Table of work function, surface energy and mean nearest-neighbour distance for films with (110) faces

The table below lists the work function, surface energy and mean nearest-neighbour distance of 9 films with (110) faces, calculated with PBE in GPAW 26.7.0.

```
crystal       crystal structure    film  work function (eV)  surface energy (J/m²)  mean nearest-neighbour distance (Å)
In(110)                     bcc  13.4 Å                 3.8                    0.3                               3.2865
NbBi(110)                I4_1md   6.8 Å                 3.8                    0.5                               2.7583
NaYInAg(110)               P4mm   7.7 Å                 3.4                    0.6                               3.1108
Ga2Au(110)         antifluorite  11.0 Å                 4.4                    0.7                               2.6800
MnNiSb(110)        half-Heusler   6.3 Å                 4.5                    1.2                               2.5036
GaIr(110)             CsCl type   4.3 Å                 4.9                    1.5                               2.6572
MoGe2(110)               I4/mmm   9.4 Å                 4.3                    1.6                               2.6140
TiVSi4(110)                F222   4.1 Å                 4.0                    1.8                               2.4977
Ta2CoMo(110)            Heusler   6.7 Å                 4.6                    2.5                               2.6532
```

Of all entries, In(110) has the lowest surface energy at 0.3 J/m², and Ta2CoMo(110) the highest at 2.5 J/m². The mean nearest-neighbour distance and the surface energy tend to move in opposite directions: a larger mean nearest-neighbour distance usually comes with a lower surface energy. For Ta2CoMo(110) (mean nearest-neighbour distance 2.6532 Å, surface energy 2.5 J/m²) and MnNiSb(110) (mean nearest-neighbour distance 2.5036 Å, surface energy 1.2 J/m²), the tendency fails: the larger mean nearest-neighbour distance belongs to Ta2CoMo(110), yet its surface energy is higher.